# Table of maximum gap near the Fermi level and maximum atomic spin moment for point defects in crystals that contain niobium

We computed the maximum gap near the Fermi level and maximum atomic spin moment of 8 point defects in crystals that contain niobium with HSE06 in VASP. The values are listed below. The geometries entering these calculations come from a prior relaxation with PBEsol.

```
crystal,crystal structure,defect,max. gap near the Fermi level (eV),max. spin moment of an atom (μB)
LiNbF6,R-3,"Li vacancy, cell of 31 atoms",6.733,0.10
Li2TaNbO6,R3,"Zr-doped, cell of 40 atoms",4.627,0.13
ScNbSi2O8,I-4m2,"Nb-on-Si antisite (site 2 of 2), cell of 36 atoms",3.974,0.31
La2TaNbO8,C2,"N-doped, cell of 24 atoms",2.466,0.54
Y2TaNbO8,P2,"Ta-on-Y antisite (site 2 of 2), cell of 24 atoms",3.521,0.73
LiNbO3,R3c,"Nb vacancy, cell of 39 atoms",1.344,0.90
Li2NbCo3O8,P6_3mc,"Ni-doped, cell of 28 atoms",1.551,0.91
NbPO5,P4/nmm,"O vacancy (next to 1 Nb), cell of 27 atoms",3.368,1.27
```

Among the crystals in the table, the O vacancy in NbPO5 has the largest maximum atomic spin moment (1.27 μB) and the Li vacancy in LiNbF6 has the smallest maximum atomic spin moment (0.10 μB). In most cases, a larger maximum atomic spin moment goes together with a smaller maximum gap near the Fermi level. The trend does not hold for the O vacancy in NbPO5 and the Nb vacancy in LiNbO3. Although the O vacancy in NbPO5 has the larger maximum atomic spin moment of the two (1.27 μB against 0.90 μB), its maximum gap near the Fermi level is larger than that of the Nb vacancy in LiNbO3 (3.368 eV against 1.344 eV).